Computed maximum atomic spin moment, degree of spin polarisation near the Fermi level and longitudinal speed of sound for a set of crystals that contain nickel

Calculations with PBEsol in the unnamed plane-wave code gave the maximum atomic spin moment, degree of spin polarisation near the Fermi level and longitudinal speed of sound of the 9 crystals that contain nickel shown below.

```
crystal     structure  max. spin moment of an atom (μB)  degree of spin polarisation (%)  longitudinal speed of sound (km/s)
CaCoNiGe2       I-4m2                               0.6                             4.40                               5.191
Ti3Ni2          P-3m1                               0.5                            10.59                               5.627
MnCo5Ni2       I4/mmm                               2.5                            19.55                               6.287
MnFeNi5Pd        Immm                               3.2                            35.30                               6.139
Fe5Ni4Pt       P4/mmm                               2.6                            44.23                               5.926
V2CoNi2Si4       P3m1                               0.5                            52.84                               7.012
FeCo4Ni4       I4/mmm                               2.6                            67.28                               6.383
Co7Ni2          P-31m                               1.7                            70.10                               6.525
LiNiO2           R-3m                               0.8                            99.94                               6.163
```

A higher longitudinal speed of sound generally goes with a higher degree of spin polarisation near the Fermi level. V2CoNi2Si4 and LiNiO2 depart from this. V2CoNi2Si4 has the higher longitudinal speed of sound (7.012 km/s against 6.163 km/s), yet its degree of spin polarisation near the Fermi level is lower (52.84 % against 99.94 %). The longitudinal speed of sound hardly separates MnFeNi5Pd (6.139 km/s) from LiNiO2 (6.163 km/s). Their degrees of spin polarisation near the Fermi level, 35.30 % and 99.94 %, differ distinctly.